### Table of band gaps for crystals that contain gallium

PBE+D3(BJ) calculations in CP2K gave the band gaps listed here for 15 crystals that contain gallium. These calculations used structures relaxed previously with r2SCAN. Unlike the other columns, the mean atomic mass followed directly from the formula.

| crystal | structure | band gap (eV) | mean atomic mass (u) |
|---|---|---|---|
| GaAlN2 | P-4m2 | 2.820 | 31.18 |
| AlGa2N3 | Imm2 | 2.467 | 34.74 |
| GaN | zinc blende | 1.741 | 41.87 |
| Al4GaP5 | Imm2 | 1.632 | 33.25 |
| Al2GaAsP2 | Cm | 1.541 | 43.43 |
| AlGa2AsP2 | P3m1 | 1.337 | 50.55 |
| AlGaInAsP2 | Cm | 0.981 | 58.07 |
| Ga3In4AsP6 | Cm | 0.722 | 66.37 |
| AlGa2In3As2P4 | Cm | 0.681 | 65.39 |
| AlGa4As5 | R3m | 0.636 | 68.05 |
| GaAs | zinc blende | 0.430 | 72.32 |
| GaAgSe2 | I-42d | 0.361 | 83.88 |
| AlGaInSb3 | Cc | 0.355 | 96.13 |
| Ga4AsN3 | P-43m | 0.000 | 49.48 |
| Ga2SbAs | P3m1 | 0.000 | 84.03 |

Where the mean atomic mass was higher, the band gap was mostly smaller. AlGa4As5 and Ga4AsN3 did not fit the tendency. AlGa4As5 had the higher mean atomic mass, 68.05 u against 49.48 u, and still the larger band gap, 0.636 eV against 0.000 eV. Of the crystals listed, 4 contain nitrogen. Their mean band gap was 1.757 eV, that of the others 0.789 eV.